**Computed lattice parameter a, elastic constant C12 and maximum zone-centre phonon frequency without LO shift for crystals of the CsCl type**

For 15 crystals of the CsCl type, we calculated the lattice parameter a, elastic constant C12 and maximum zone-centre phonon frequency without LO shift with PET-OMAD-S, using UPET. The results are collected in the table below. The mean atomic mass in the table is not a result of the calculations but follows directly from the formula.

| crystal | a (Å) | C12 (GPa) | max. phonon at Γ, no LO shift (cm⁻¹) | mean atomic mass (u) |
|---|---|---|---|---|
| YZn | 3.5211 | 47 | 148.4 | 77.14 |
| LaZn | 3.6772 | 53 | 120.2 | 102.14 |
| YIn | 3.7051 | 54 | 134.1 | 101.86 |
| LaTl | 3.9058 | 57 | 77.6 | 171.64 |
| YTl | 3.7336 | 58 | 103.0 | 146.64 |
| ScAl | 3.3441 | 65 | 292.5 | 35.97 |
| MgPd | 3.1438 | 100 | 245.9 | 65.36 |
| TiCu | 3.0358 | 130 | 201.0 | 55.71 |
| NbMo | 3.1940 | 142 | 246.5 | 94.43 |
| VCr | 2.8751 | 144 | 321.5 | 51.47 |
| GaNi | 2.8755 | 151 | 208.8 | 64.21 |
| VMo | 3.0363 | 152 | 301.3 | 73.45 |
| TaMo | 3.1950 | 165 | 226.3 | 138.45 |
| TaCu | 3.0804 | 206 | 164.9 | 122.25 |
| ReW | 3.1184 | 295 | 93.2 | 185.03 |

The maximum zone-centre phonon frequency without LO shift and the mean atomic mass broadly move in opposite directions: a higher maximum zone-centre phonon frequency without LO shift usually goes with a lower mean atomic mass. An example that departs from the trend is NbMo. Its maximum zone-centre phonon frequency without LO shift of 246.5 cm⁻¹ lies above the 201.0 cm⁻¹ of TiCu, yet its mean atomic mass is higher: 94.43 u against 55.71 u.